## Band gap, lattice parameter a and lattice parameter b of crystals of space group P1 that contain selenium

PBE calculations in CP2K 2026.2 gave the band gap, lattice parameter a and lattice parameter b listed here for 10 crystals of space group P1 that contain selenium. The mean atomic mass follows directly from the formula.

```
crystal	band gap (eV)	a (Å)	mean atomic mass (u)	b (Å)
HfSn3TeSe2S5	0.0	7.53	82	7.6476
Hf2Sn2TeSe2S5	0.0	7.55	87	7.4578
Zr3HfSe8	0.4	6.47	90	6.6953
HfSnSe2S2	0.0	6.20	87	6.5961
Hf2Sn2SeS7	0.2	6.07	75	6.4627
SnPbTeSe	0.0	6.43	133	6.4305
GeSnTeSe	0.2	6.22	99	6.2476
Si3GeP4SeO	0.9	6.01	38	6.2363
HfW3Se8	0.0	6.02	113	6.0302
Si3GeSeN4O	3.4	4.94	31	5.5687
```

Of all entries, Hf2Sn2TeSe2S5 has the largest lattice parameter a, at 7.55 Å, while Si3GeSeN4O has the smallest, at 4.94 Å. Broadly, lattice parameter b and lattice parameter a rise together, so a larger lattice parameter b usually means a larger lattice parameter a. Compare HfSnSe2S2 and SnPbTeSe: the lattice parameter b is 6.5961 Å against 6.4305 Å, so larger for HfSnSe2S2, but the lattice parameter a of HfSnSe2S2, 6.20 Å, is smaller than the 6.43 Å of SnPbTeSe. Hf2Sn2SeS7 is another exception: its lattice parameter b is larger than that of GeSnTeSe (6.4627 Å against 6.2476 Å), yet its lattice parameter a of 6.07 Å is smaller than the 6.22 Å of GeSnTeSe. Averaged over the 4 crystals that contain tellurium, the lattice parameter a is 6.93 Å, against 5.95 Å for the remainder. Band gaps calculated with PBE usually fall below the measured ones.